**Table of surface energy and mean nearest-neighbour distance for films with (010) faces**

For 13 films with (010) faces, we calculated the surface energy and mean nearest-neighbour distance with SevenNet-l3i5, using SevenNet 0.13.0, and gathered the results in the table.

| crystal | crystal structure | film | surface energy (J/m²) | mean nearest-neighbour distance (Å) |
|---|---|---|---|---|
| Zn5TeSe3S(010) | Imm2 | 4.0 Å | 0.24 | 2.39 |
| Mg2TeS(010) | Cm | 4.3 Å | 0.27 | 2.48 |
| Cd4Se3S(010) | Cm | 6.5 Å | 0.27 | 2.58 |
| GaCuSeS(010) | Cc | 3.8 Å | 0.29 | 2.26 |
| GaNi2Bi(010) | Pmc2_1 | 12.0 Å | 0.58 | 2.45 |
| HfTiO4(010) | P2_1/m | 7.3 Å | 0.59 | 1.88 |
| OsSe2(010) | Pnnm | 6.0 Å | 0.83 | 2.40 |
| FeSe2(010) | Pnnm | 11.6 Å | 0.88 | 2.34 |
| Al3CoNiPt(010) | Amm2 | 8.2 Å | 1.22 | 2.46 |
| Zr2HfN3(010) | Immm | 4.5 Å | 1.27 | 2.17 |
| TiAl3NiPt(010) | Amm2 | 7.8 Å | 1.33 | 2.57 |
| RhRu3(010) | Pmmn | 4.3 Å | 2.11 | 2.58 |
| CoNiB2(010) | Amm2 | 8.6 Å | 2.27 | 1.94 |

Whatever the surface energy, the mean nearest-neighbour distance seems to go its own way in this table. The 4 crystals that contain sulfur have a mean surface energy of 0.27 J/m², compared with 1.23 J/m² for the rest. With 0.58 J/m² and 0.59 J/m², GaNi2Bi(010) and HfTiO4(010) are almost twins in surface energy. Their mean nearest-neighbour distance is another matter: 2.45 Å for GaNi2Bi(010), 1.88 Å for HfTiO4(010).